### Results for crystals of space group Pm-3: densities of states near the Fermi level

The table gives densities of states near the Fermi level of 14 crystals of space group Pm-3. These are calculated values, obtained with PBE in CP2K. Geometry relaxation was done with a different method, PBEsol, before these calculations. Note on the mass column: it is taken from the formula and was not calculated.

```
crystal  DOS within 0.2 eV of the Fermi level (states/eV per atom)  mean atomic mass (u)
V6AlGe                                                       1.740                 50.66
Ti6CuIr                                                      1.332                 67.87
CoPtMo6                                                      1.319                103.71
Ti6AgIr                                                      1.303                 73.41
Zr6ZnNi                                                      1.274                 83.93
CoAgMo6                                                      1.244                 92.81
Ti6AuIr                                                      1.208                 84.55
V6FeAu                                                       0.989                 69.81
V6FeNi                                                       0.847                 52.52
AgPtMo6                                                      0.787                109.83
ZnNiW6                                                       0.744                153.39
AlPtMo6                                                      0.600                 99.72
AlPtW6                                                       0.421                165.64
AlGaW6                                                       0.388                149.97
```

The trend is negative. Crystals whose density of states near the Fermi level is higher usually show a lower mean atomic mass. Compare CoPtMo6 and V6FeNi. Density of states near the Fermi level: 1.319 states/eV per atom and 0.847 states/eV per atom. Mean atomic mass: 103.71 u and 52.52 u. So CoPtMo6 has the higher density of states near the Fermi level but the higher mean atomic mass.